Maximum atomic spin moments of crystals that contain selenium

Here we look at 8 crystals that contain selenium. Their maximum atomic spin moments were calculated in FLEUR with LDA (VWN), and the table below shows the results. All calculations start from structures that were relaxed with PBE+D3(BJ) in a previous step. Keep in mind that the mean atomic mass needs no calculation at all: the formula alone determines it.

| crystal | structure | mean atomic mass (u) | max. spin moment of an atom (μB) |
|---|---|---|---|
| MnBi2Te2Se2 | R-3m | 126.6 | 4.2 |
| PrBiSe2Cl2 | P4mm | 96.5 | 2.0 |
| VPtSe4 | P2/m | 93.7 | 1.2 |
| Pt3ReSe2S6 | P2/m | 93.5 | 0.4 |
| ReWSeS3 | P3m1 | 90.9 | 0.3 |
| Fe4Te3Se | P4mm | 85.6 | 1.9 |
| VAlSe2S2 | Pm | 50.0 | 0.0 |
| V3Se2S4 | P-3m1 | 48.8 | 0.0 |

Grouping the crystals gives the following means for the maximum atomic spin moment: 0.2 μB for the 4 that contain sulfur, and 2.3 μB for the remainder. On the whole, the maximum atomic spin moment rises along with the mean atomic mass: where the mean atomic mass is higher, the maximum atomic spin moment is usually larger too. Not every pair follows the trend. Compare Pt3ReSe2S6 and Fe4Te3Se: the mean atomic mass is 93.5 u for Pt3ReSe2S6 and 85.6 u for Fe4Te3Se, while the maximum atomic spin moment is 0.4 μB and 1.9 μB, so here the maximum atomic spin moment is smaller for the crystal whose mean atomic mass is higher.